**Worked example: effective electron masses of crystals that contain sulfur**

Using GPAW with PBE, effective electron masses were computed for 14 crystals that contain sulfur, and these values make up the table below. Only the mean atomic mass was obtained without calculation, simply from the formula.

| crystal | structure | electron mass (mₑ) | mean atomic mass (u) |
|---|---|---|---|
| GaAgSeS | C2 | 0.08 | 72 |
| Lu2HgS4 | spinel | 0.09 | 97 |
| NaBiSeS | I4_1md | 0.12 | 86 |
| Zn3SO2 | Imm2 | 0.13 | 43 |
| GePb3Te2SeS | Pmm2 | 0.15 | 133 |
| NaInGeS4 | P6_3 | 0.20 | 48 |
| Al2HgS4 | I-4 | 0.25 | 55 |
| Hf2Pt2SeS7 | Cm | 0.44 | 88 |
| Zr3PtS8 | R-3m | 0.45 | 60 |
| ZnHg2S3 | C2 | 0.46 | 94 |
| Ga2Tl2Te3S | Cmcm | 0.53 | 120 |
| LiAuS2 | P-1 | 0.93 | 67 |
| Zn5PbS6 | P3m1 | 0.98 | 61 |
| Zn3Pb5SeS7 | P3m1 | 1.04 | 96 |

The effective electron mass ranges from 0.08 mₑ for GaAgSeS up to 1.04 mₑ for Zn3Pb5SeS7. Comparing mean atomic mass with effective electron mass row by row, no consistent pattern appears.